**Calculated electron affinity, band gap and ionisation energy of films that contain arsenic**

Below are electron affinity, band gap and ionisation energy of 8 films that contain arsenic, all computed with PBE+D3(BJ) using CP2K 2026.2. Structures were relaxed beforehand with PBEsol.

| crystal | crystal structure | film | electron affinity (eV) | band gap (eV) | ionisation energy (eV) |
|---|---|---|---|---|---|
| Mg2As2O7(110) | C2/m | 10.2 Å | 4.5 | 3.2 | 7.66 |
| In5As2P3(100) | I-4m2 | 4.2 Å | 3.6 | 1.7 | 5.30 |
| Mg2AsI(11-20) | R3m | 6.6 Å | 3.5 | 1.5 | 5.01 |
| Ga4InSbAs4(11-20) | R3m | 4.1 Å | 3.5 | 1.4 | 4.96 |
| Al3AsP2(100) | Imm2 | 7.8 Å | 4.5 | 1.3 | 5.80 |
| LaZnAgAs2(11-20) | P3m1 | 4.3 Å | 2.9 | 1.0 | 3.85 |
| Al2GaSb2As(100) | Imm2 | 8.5 Å | 4.1 | 0.8 | 4.94 |
| In2SbAs(11-20) | R3m | 6.7 Å | 4.4 | 0.3 | 4.66 |

A higher ionisation energy mostly goes with a larger band gap. Compared with Mg2AsI(11-20), Al3AsP2(100) has a higher ionisation energy (5.80 eV, 5.01 eV) and still a smaller band gap (1.3 eV, 1.5 eV). Crystals that contain antimony (3 in all) average 0.8 eV in band gap, against 1.7 eV for the remaining ones.